The following table contains calculated values of the work function and density of states near the Fermi level for 9 films that contain nickel. The calculations were carried out in CP2K with LDA. Relaxation of the crystal structures had been carried out with PBEsol in advance.

```
crystal         crystal structure                    film  work function (eV)  DOS within 0.2 eV of the Fermi level (states/eV per atom)
FeNiB(010)                   Ima2                   5.0 Å                 3.9                                                       0.86
Mn2CoNi(110)               P4/mmm                   4.0 Å                 4.4                                                       1.18
ZrCoNiSi2(100)              I-4m2                   3.7 Å                 4.6                                                       0.66
TlNi2S2(101)               I4/mmm                   3.6 Å                 4.7                                                       0.62
FeNi3B2(110)                 Fmm2                   5.4 Å                 4.8                                                       0.88
ZrVNi4(100)                  C2/m                  15.5 Å                 4.9                                                       0.74
CoNiSi4(10-10)               R-3m                   6.5 Å                 5.0                                                       0.52
Co2NiSi6(100)                Immm                   7.5 Å                 5.2                                                       0.53
Zn2NiO3(110)                    –  9 Å, Ni at the surface                 5.7                                                       0.40
```

- A larger work function tends to go with a lower density of states near the Fermi level in this table.
- An exception is found in FeNi3B2(110) and ZrCoNiSi2(100): FeNi3B2(110) has the larger work function of the two (4.8 eV against 4.6 eV), yet its density of states near the Fermi level is higher than that of ZrCoNiSi2(100) (0.88 states/eV per atom against 0.66 states/eV per atom).
- The tendency is also not followed by ZrVNi4(100) and TlNi2S2(101). For ZrVNi4(100), the work function (4.9 eV) is larger than for TlNi2S2(101) (4.7 eV), but the density of states near the Fermi level (0.74 states/eV per atom) is higher than for TlNi2S2(101) (0.62 states/eV per atom).
- In this set, the work function is largest for Zn2NiO3(110) and smallest for FeNiB(010), with values of 5.7 eV and 3.9 eV.